# Crystals that contain vanadium: mean nearest-neighbour distance and maximum zone-centre phonon frequency without LO shift

For 11 crystals that contain vanadium we have calculated the mean nearest-neighbour distance and maximum zone-centre phonon frequency without LO shift with PBEsol, and the runs were done in the unnamed code. The results are tabulated below.

```
crystal	structure	mean nearest-neighbour distance (Å)	max. phonon at Γ, no LO shift (cm⁻¹)
ScVMo2	P2/m	2.647	298
VGa	Cmcm	2.506	316
VRuSi	half-Heusler	2.450	291
VS2	rutile	2.273	432
V2Pb3O7	I4/mmm	2.091	534
VC	rock salt	2.059	571
TiVC	R3m	2.029	702
HfVF6	Fm-3m	2.006	624
TaVB4	Pmma	1.936	949
Na3VO4	I-42m	1.935	822
NbVO4	Pmn2_1	1.916	673
```

On the whole, crystals with a larger mean nearest-neighbour distance have a lower maximum zone-centre phonon frequency without LO shift. The tendency is not without exceptions. Compare TaVB4 and NbVO4. Although TaVB4 has the larger mean nearest-neighbour distance (1.936 Å, with 1.916 Å for NbVO4), its maximum zone-centre phonon frequency without LO shift is higher, at 949 cm⁻¹ against 673 cm⁻¹.

With a mean nearest-neighbour distance of 1.936 Å, TaVB4 is very near NbVO4 at 1.916 Å. The maximum zone-centre phonon frequency without LO shift is another matter: 949 cm⁻¹ against 673 cm⁻¹. The largest mean nearest-neighbour distance in the table belongs to ScVMo2 (2.647 Å), and the smallest to NbVO4 (1.916 Å).